The table below lists the electron affinity, ionisation energy and minimum direct gap of 8 films with (010) faces that contain oxygen, calculated with PBE in CP2K 2026.2. The crystal structures were relaxed beforehand with PBEsol.

```
crystal,crystal structure,film,electron affinity (eV),ionisation energy (eV),minimum direct gap (eV)
Mg3ZnO4(010),C2/m,4.5 Å,3.720,4.279,0.58
ScIn2Cu3O6(010),C2/m,4.9 Å,3.838,4.519,0.78
Mg2CdO3(010),Immm,6.7 Å,3.074,4.976,1.90
V2O5(010),Pmmn,5.8 Å,5.004,6.625,1.94
HfTiO4(010),Pc,14.2 Å,4.821,7.493,2.67
SiGeO4(010),Pc,21.2 Å,5.163,8.036,2.89
Y2HfGeO7(010),Cm,4.6 Å,1.730,4.911,3.33
SiO2(010),Pna2_1,7.0 Å,4.369,7.994,3.66
```

The minimum direct gap is largest for SiO2(010) and smallest for Mg3ZnO4(010), at 3.66 eV and 0.58 eV respectively. A larger minimum direct gap mostly goes with a higher ionisation energy in this table. The trend does not hold for every pair. Y2HfGeO7(010) has the larger minimum direct gap (3.33 eV against 1.94 eV), yet its ionisation energy is lower than that of V2O5(010) (4.911 eV against 6.625 eV).